I used GPAW with HSE06@PBE to calculate the band gaps of 8 crystals of space group I4_1md that contain oxygen. The table collects the results. For the structures I relied on a prior relaxation with PBE. The mean atomic mass in the table is not a calculated result. It follows from the formula.

```
crystal  mean atomic mass (u)  band gap (eV)
HfSiO4                     45           5.05
Ba2O3                      65           4.79
TaAlO4                     45           4.57
SnSiO4                     35           3.96
HfSnO4                     60           3.76
NbNO                       41           2.47
GeSnO4                     43           2.45
SiPbO4                     50           1.99
```

The band gap and the mean atomic mass do not appear to be related in any clear way here.